This table records the effective hole mass and effective electron mass obtained for 8 crystals that contain cadmium. All values were calculated with TPSS in VASP. Before these calculations, the structures had been relaxed with PBEsol.

| crystal | hole mass (mₑ) | electron mass (mₑ) |
|---|---|---|
| Cd3SeS2 (Cm) | 0.33 | 0.12 |
| CdPbSe2 (R-3m) | 0.43 | 0.20 |
| Na4MgCdCl8 (P2/m) | 1.60 | 0.52 |
| Cd10Te8SeS (Pm) | 0.19 | 0.09 |
| Zn3CdO4 (Amm2) | 0.26 | 0.11 |
| Zn3CdO4 (P-43m) | 0.22 | 0.07 |
| Zn3CdS4 (P3m1) | 0.52 | 0.18 |
| MgZn2CdO4 (P3m1) | 0.53 | 0.16 |

As a tendency, the effective electron mass was larger for crystals with a larger effective hole mass. MgZn2CdO4 was an exception when compared with CdPbSe2. Its effective hole mass was larger, 0.53 mₑ against 0.43 mₑ, and yet its effective electron mass was smaller, 0.16 mₑ against 0.20 mₑ.

Calculations of this kind did not show whether all of these crystals can be made, and some exist only on paper.